**Table of Grüneisen parameter, volume per atom and elastic constant C11 for crystals of the Cu3Au type**

Listed here are 13 crystals of the Cu3Au type together with their Grüneisen parameter, volume per atom and elastic constant C11, each obtained from a PET-OMAD-S calculation in UPET.

| crystal | Grüneisen parameter at 300 K | volume per atom (Å³) | C11 (GPa) |
|---|---|---|---|
| VIr3 | 2.4 | 13.649 | 528.6 |
| Ni3Sn | 1.9 | 12.424 | 259.3 |
| PtRu3 | 2.5 | 13.705 | 540.0 |
| Al3Rh | 2.3 | 14.227 | 198.0 |
| LiAu3 | 2.2 | 15.776 | 161.9 |
| Sc3In | 2.1 | 22.131 | 94.1 |
| InPt3 | 2.6 | 15.897 | 256.9 |
| LuIn3 | 1.7 | 23.225 | 80.6 |
| NbZn3 | 2.1 | 14.581 | 204.4 |
| InAg3 | 2.0 | 17.755 | 108.6 |
| LaIn3 | 2.2 | 25.977 | 89.3 |
| ZrIr3 | 2.1 | 15.196 | 404.1 |
| ScPd3 | 1.7 | 15.364 | 200.9 |

As a rule, though with some exceptions, the crystals with the larger volumes per atom have the lower elastic constants C11. For InPt3 (volume per atom 15.897 Å³, elastic constant C11 256.9 GPa) and Al3Rh (volume per atom 14.227 Å³, elastic constant C11 198.0 GPa), the tendency fails: the larger volume per atom belongs to InPt3, yet its elastic constant C11 is higher. Among the 5 crystals that contain indium, the volume per atom averages 20.997 Å³, while the others average 14.365 Å³.